Volume per atom, bulk modulus and elastic constant C44 of crystals that contain oxygen

For 17 crystals that contain oxygen, we calculated the volume per atom, bulk modulus and elastic constant C44 with vdW-DF-C09 in SIESTA, and the results are gathered in the table below.

| crystal | volume per atom (Å³) | bulk modulus (GPa) | C44 (GPa) |
|---|---|---|---|
| LaScO3 (P-6m2) | 18.460 | 114.8 | 23 |
| Li2SbPO6 (R-3) | 9.065 | 165.6 | 137 |
| Ca2SO (P4/mmm) | 18.520 | 73.8 | 45 |
| CuO (rock salt) | 9.173 | 203.2 | 50 |
| La2O3 (P-3m1) | 16.023 | 129.8 | 75 |
| HfTiPb2O6 (P4/mmm) | 13.076 | 185.3 | 88 |
| CdMoSiO6 (P312) | 11.170 | 148.8 | 47 |
| In2O3 (P-3m1) | 12.533 | 154.3 | 70 |
| SnPbO2 (P4/nmm) | 19.048 | 35.1 | 20 |
| BaPbO3 (cubic perovskite) | 16.203 | 106.7 | 54 |
| Sr3SiO (Pm-3m) | 24.860 | 54.9 | 42 |
| NiH2O2 (P-3m1) | 7.197 | 86.8 | 52 |
| YGaO3 (cubic perovskite) | 11.068 | 194.1 | 102 |
| Sr2PbO4 (I4/mmm) | 16.472 | 101.5 | 48 |
| ScAlBi2O6 (R3) | 13.215 | 150.9 | 58 |
| SiO2 (I4_1/amd) | 8.760 | 228.3 | 151 |
| HfO2 (I4_1/amd) | 13.925 | 191.2 | 24 |

There is a general tendency for the bulk modulus to be lower in crystals whose volume per atom is larger. An exception appears with HfO2 and NiH2O2. The bulk modulus of HfO2 is higher (191.2 GPa, against 86.8 GPa for NiH2O2), even though HfO2 has the larger volume per atom (13.925 Å³, against 7.197 Å³).